A computational survey of elastic constant C13, minimum optical phonon frequency and volume per atom in crystals that contain nitrogen

For 17 crystals that contain nitrogen, the elastic constant C13, minimum optical phonon frequency and volume per atom given below were computed with UPET at the PET-OMAD-S level. Unlike the other columns, the mean atomic mass is determined by the formula alone and not by the calculations.

```
crystal    structure  C13 (GPa)  min. optical phonon at Γ (cm⁻¹)  volume per atom (Å³)  mean atomic mass (u)
ZrW2N3         P-3m1      309.4                              101                10.493                 83.49
Ti2TaNbN4        R3m      228.8                              110                 9.902                 53.20
VWCN             R3m      213.9                              209                 9.519                 65.20
HfTiVN3         P3m1      201.5                              130                 9.747                 53.22
TaRuN         P4/nmm      190.9                               62                11.755                 98.68
HfNbV2N4       P-6m2      176.3                               98                 9.624                 53.66
Hf5CN4          R-3m      173.7                               81                11.546                 96.05
In2B3N5          R3m      145.2                               30                 9.355                 33.21
Al2GaSbN4      P-42m      139.9                               59                12.598                 37.68
ZrHf2N2         R-3m      127.2                               86                13.788                 95.24
ScAlN2          P3m1      121.2                              199                12.255                 24.99
ScAlBN3         P3m1      106.8                               41                10.126                 20.79
Al5GaPN5        P3m1       98.3                               78                11.770                 25.47
AlSnBrN2       I-4m2       84.0                               85                15.532                 50.72
Ga5SbN4        I-4m2       77.5                               20                14.299                 52.64
Hf2SN         P4/mmm       62.0                              -58                14.062                100.76
Ba2NCl          R-3m       28.3                               64                27.000                 81.03
```

- The elastic constant C13 generally runs counter to the volume per atom, being lower in crystals whose volume per atom is larger.
- A counterexample is given by ZrW2N3 and In2B3N5. With a volume per atom of 10.493 Å³, ZrW2N3 exceeds In2B3N5 (9.355 Å³) in this respect, but its elastic constant C13, 309.4 GPa, is higher than the 145.2 GPa found for In2B3N5.
- A comparable exception arises for TaRuN and ScAlBN3. The larger volume per atom belongs to TaRuN (11.755 Å³, compared with 10.126 Å³ for ScAlBN3), but the elastic constant C13 of TaRuN, 190.9 GPa, is higher than that of ScAlBN3, 106.8 GPa.
- The 3 crystals that contain vanadium have a mean elastic constant C13 of 197.2 GPa, compared with 135.2 GPa for the remaining entries.
- The elastic constant C13 ranges from 28.3 GPa for Ba2NCl to 309.4 GPa for ZrW2N3.

The phonon frequencies are tabulated with imaginary values reported as negative numbers. Any such value signals that the structure is not stable in this configuration.